**Calculated minimum direct gaps for crystals of space group I-42d**

Here we look at 12 crystals of space group I-42d. Their minimum direct gaps were calculated with PBE in Quantum ESPRESSO 7.5 and are given in the table. The column with the mean atomic mass needs no calculation, since the formula fixes it.

```
crystal  mean atomic mass (u)  minimum direct gap (eV)
LiInTe2                 94.24                    1.403
HgCl2                   90.50                    2.089
AlAgSe2                 73.20                    1.088
AlCuSe2                 62.12                    0.824
SiSe2                   62.01                    2.495
MgHfN2                  57.70                    2.635
MgSnP2                  51.24                    1.168
MgSiAs2                 50.56                    1.257
MgSnN2                  42.76                    1.001
SiS2                    30.74                    3.297
CuBO2                   26.59                    0.834
SiO2                    20.03                    5.754
```

Of the crystals in the table, SiO2 has the largest minimum direct gap, at 5.754 eV, and AlCuSe2 has the smallest minimum direct gap, at 0.824 eV. Sorting by mean atomic mass leaves the minimum direct gap without a clear pattern. Averaged over the 4 crystals that contain silicon, the minimum direct gap is 3.201 eV. For the rest it is 1.380 eV.